Calculated effective electron mass and effective hole mass for 9 crystals of three elements (optB88-vdW, SIESTA 5.4.2). All crystal structures had first been relaxed with PBE. Mean atomic masses were taken from the formulae and are not outputs of the runs.

| crystal | structure | electron mass (mₑ) | mean atomic mass (u) | hole mass (mₑ) |
|---|---|---|---|---|
| Nb3Al3N8 | R-3m | 0.4 | 33.7 | 0.6 |
| CuAgBr2 | P3m1 | 0.2 | 82.8 | 0.7 |
| Y4AlN5 | R-3m | 0.2 | 45.3 | 0.4 |
| Al3InO6 | R3 | 0.4 | 29.2 | 2.4 |
| Li4AgBr5 | I4/mmm | 0.4 | 53.5 | 0.5 |
| HfSiC2 | P3m1 | 0.6 | 57.6 | 0.8 |
| SiSn3O8 | P2/m | 0.2 | 42.7 | 1.7 |
| ZnCd4Te5 | Imm2 | 0.1 | 115.3 | 0.1 |
| SiGe3O8 | P2/m | 0.3 | 31.2 | 1.4 |

There is a general tendency here for a higher mean atomic mass to go with a smaller effective hole mass. CuAgBr2 goes against this: its mean atomic mass is higher than that of Y4AlN5 (82.8 u against 45.3 u), yet its effective hole mass of 0.7 mₑ is larger than the 0.4 mₑ of Y4AlN5.